## Films that contain aluminium: work function and density of states near the Fermi level

Listed are 10 films that contain aluminium with their work function and density of states near the Fermi level, as calculated with r2SCAN in VASP. The crystal structures were relaxed beforehand with PBE.

```
crystal,crystal structure,film,work function (eV),DOS within 0.2 eV of the Fermi level (states/eV per atom)
AlCoCu(100),I4mm,5.7 Å,4.44,0.91
Y3Al2(100),P4_2/mnm,16.5 Å,3.27,0.96
Zr3Al(111),Cu3Au type,7.6 Å,4.01,1.70
GaAlSb2(010),Cm,11.2 Å,4.39,0.26
ZrAl3(100),I4/mmm,4.0 Å,4.00,0.95
Al2CuAg(11-20),R3m,5.8 Å,4.29,0.35
Al2Mo(010),Cmmm,12.1 Å,4.30,0.81
AlAgRhRu(110),F-43m,8.7 Å,4.66,1.34
Al6Cu2Ru(10-10),P-3m1,7.1 Å,4.36,0.45
ZrAl(11-20),WC type,10.8 Å,3.14,0.69
```

Work function and density of states near the Fermi level are not clearly related in these crystals. The work function of AlCoCu(100) (4.44 eV) is close to that of GaAlSb2(010) (4.39 eV), while the density of states near the Fermi level is 0.91 states/eV per atom and 0.26 states/eV per atom respectively. Averaged over the 3 crystals that contain zirconium, the work function is 3.72 eV, compared with 4.24 eV for the rest.